Point defects in crystals that contain gallium: distance to the site's neighbours, density of states near the Fermi level and change in volume per atom

We run PBEsol calculations in VASP on 8 point defects in crystals that contain gallium and collect their distance to the site's neighbours, density of states near the Fermi level and change in volume per atom in the table below.

\begin{tabular}{lrrrrr}
\hline
crystal & crystal structure & defect & mean distance to neighbours (Å) & DOS within 0.4 eV of the Fermi level (states/eV per atom) & change in volume (\%) \\
\hline
Ga2SbAs & R3m & Si-doped, cell of 32 atoms & 2.3855 & 0.12 & -2.17 \\
Ga3Ir & P4\_2/mnm & 25\% Mn & 2.3972 & 0.31 & -2.11 \\
AlGa2Sb2P & P3m1 & As-doped, cell of 24 atoms & 2.4720 & 0.06 & -2.04 \\
GaIn2Te3 & P-3m1 & Si-doped, cell of 24 atoms & 2.8919 & 0.43 & -0.31 \\
Al2Ga2AsN3 & Pm & 8.33\% C & 2.0065 & 0.06 & -0.17 \\
Ga4PN3 & P3m1 & Mg-doped, cell of 32 atoms & 2.0521 & 0.06 & 0.32 \\
Ga3SbAsP & P3m1 & Bi-doped, cell of 24 atoms & 2.6368 & 0.07 & 0.88 \\
Ga2Cu & P4/mmm & 25\% Pt, −0.75\% biaxial strain in the (001) plane & 2.6763 & 0.26 & 1.12 \\
\hline
\end{tabular}

If we scan the distance to the site's neighbours column, Si-doped GaIn2Te3 comes out on top and Al2Ga2AsN3 with 8.33% C ends up at the bottom. If we compare any two crystals, the one with the higher density of states near the Fermi level most often has the larger distance to the site's neighbours as well.

One exception shows up with Si-doped Ga2SbAs and As-doped AlGa2Sb2P: Si-doped Ga2SbAs has the higher density of states near the Fermi level (0.12 states/eV per atom against 0.06 states/eV per atom), and still its distance to the site's neighbours is smaller, 2.3855 Å against 2.4720 Å. We also see it for Ga3Ir with 25% Mn compared with Bi-doped Ga3SbAsP: Ga3Ir with 25% Mn has the higher density of states near the Fermi level, 0.31 states/eV per atom to 0.07 states/eV per atom, while its distance to the site's neighbours of 2.3972 Å is smaller than the 2.6368 Å we get for Bi-doped Ga3SbAsP.